Scope: 9 crystals of space group P3m1. Quantities: density, volume per atom and minimum direct gap. All were calculated with LDA in SIESTA 5.4.2.

| crystal | density (g/cm³) | volume per atom (Å³) | minimum direct gap (eV) |
|---|---|---|---|
| Al4Sb2AsP | 3.810 | 24.91 | 0.35 |
| Cu5AuCl6 | 5.392 | 18.67 | 0.37 |
| W2MoS6 | 7.151 | 16.92 | 1.68 |
| AlIn5N6 | 6.535 | 14.51 | 0.22 |
| Cd6Se5S | 5.784 | 26.35 | 0.65 |
| CuAgI2 | 6.076 | 29.05 | 1.34 |
| Si3Ge | 3.187 | 20.44 | 0.66 |
| Ga3InSe3S | 5.137 | 23.96 | 0.63 |
| ZrSiC2 | 4.572 | 13.01 | 0.69 |

Knowing the density of a crystal in this table does not help predict its minimum direct gap. The 3 crystals that contain sulfur have a mean density of 6.024 g/cm³. The others average 4.929 g/cm³.